Listed below are the substitution energy and maximum gap near the Fermi level of 18 lanthanum-doped crystals. All values were obtained from PBE calculations in VASP 6.6.1.

\begin{tabular}{lrrrr}
\hline
crystal & crystal structure & defect & substitution energy (eV) & max. gap near the Fermi level (eV) \\
\hline
Mg3Zn5O8 & Imm2 & La-doped, cell of 32 atoms & -0.094 & 1.5 \\
ScIn3O6 & R3 & La-doped, cell of 30 atoms & -4.264 & 1.9 \\
HfO2 & P4\_2/nmc & La-doped, +0.75\% biaxial strain in the (001) plane, cell of 24 atoms & 2.700 & 4.6 \\
MgZnO2 & P-4m2 & La-doped, +2\% biaxial strain in the (001) plane, cell of 32 atoms & -0.029 & 1.9 \\
Y2O3 & Ia-3 & La-doped, cell of 40 atoms & 0.571 & 4.1 \\
ZrHfO4 & P-4m2 & La-doped, cell of 24 atoms & 2.753 & 4.0 \\
SrTiO3 & cubic perovskite & La-doped, cell of 40 atoms & -1.121 & 2.0 \\
ZnCdO2 & P3m1 & La-doped, cell of 36 atoms & -4.905 & 0.3 \\
SrCaTi2O6 & I-42m & La-doped, cell of 40 atoms & -1.164 & 2.3 \\
Zn2CdO3 & P3m1 & La-doped, cell of 24 atoms & -4.466 & 0.4 \\
Mg2ZnCdO4 & Cm & La-doped, cell of 32 atoms & -0.726 & 1.0 \\
BaSnS2 & P2\_1/c & La-doped, cell of 32 atoms & 0.595 & 1.5 \\
BaZrO3 & I4/mcm & La-doped, cell of 30 atoms & 3.723 & 3.2 \\
Hf3TiO8 & I-42m & La-doped, cell of 24 atoms & 2.789 & 3.4 \\
SrAlGaTe4 & I222 & La-doped, cell of 28 atoms & 0.411 & 0.6 \\
Sr2ZrHfO6 & I4/m & La-doped, cell of 40 atoms & 0.633 & 3.9 \\
MgZn2O3 & Cmc2\_1 & La-doped, cell of 24 atoms & 0.146 & 1.2 \\
Mg2Zr3O8 & P6\_3mc & La-doped, cell of 26 atoms & 3.413 & 2.9 \\
\hline
\end{tabular}

The highest substitution energy in the table is found for La-doped BaZrO3, with 3.723 eV. The lowest substitution energy is that of La-doped ZnCdO2, with -4.905 eV. A larger maximum gap near the Fermi level is mostly accompanied by a higher substitution energy in this table. An exception is La-doped SrCaTi2O6: its maximum gap near the Fermi level is larger than that of La-doped SrAlGaTe4 (2.3 eV against 0.6 eV), yet its substitution energy is lower (-1.164 eV against 0.411 eV). The mean substitution energy is -3.366 eV over the 3 entries that contain cadmium and 0.737 eV over all other entries. All defects are neutral, and their energies refer to atoms exchanged with the pure elements.